Below are Poisson's ratio, shear modulus and elastic constant C44 for 15 crystals that contain boron. The values come from LDA calculations run in CP2K.

| crystal | Poisson's ratio | shear modulus (GPa) | C44 (GPa) |
|---|---|---|---|
| GaB3P2N2 (P-6m2) | 0.341 | 31.52 | 9.20 |
| InBPN (P-6m2) | 0.332 | 27.78 | 3.03 |
| BP (P-6m2) | 0.230 | 48.38 | 6.63 |
| VB (rock salt) | 0.242 | 164.06 | 115.97 |
| Sc3PbB (Pm-3m) | 0.173 | 74.65 | 65.36 |
| Sc3BBi (Pm-3m) | 0.187 | 70.60 | 60.92 |
| GaBN2 (R3m) | 0.266 | 141.76 | 138.27 |
| B3SbAs2 (I-4m2) | 0.153 | 116.67 | 135.08 |
| BN (wurtzite) | 0.117 | 405.31 | 347.74 |
| BN (P-6m2) | 0.218 | 97.08 | 5.81 |
| BN (rock salt) | 0.159 | 364.55 | 663.28 |
| AlBN2 (P3m1) | 0.244 | 159.16 | 132.96 |
| Sc3SnB (Pm-3m) | 0.178 | 76.61 | 66.92 |
| InBAsN (P3m1) | 0.267 | 70.07 | 44.10 |
| InBP2 (R3m) | 0.290 | 44.28 | 42.98 |

As a rule, where the Poisson's ratio is higher, the shear modulus is lower. The tendency does not always hold. For VB, the Poisson's ratio is higher than for Sc3PbB (0.242 against 0.173), and still its shear modulus is higher (164.06 GPa against 74.65 GPa). Likewise, GaBN2 does not follow the rule when set against Sc3BBi. Its Poisson's ratio is higher (0.266 against 0.187), but its shear modulus is higher (141.76 GPa against 70.60 GPa). GaB3P2N2 has the highest Poisson's ratio in the table, 0.341. BN (wurtzite) has the lowest, 0.117. Averaged over the 4 crystals that contain phosphorus, the Poisson's ratio comes to 0.298. Over the others it comes to 0.200.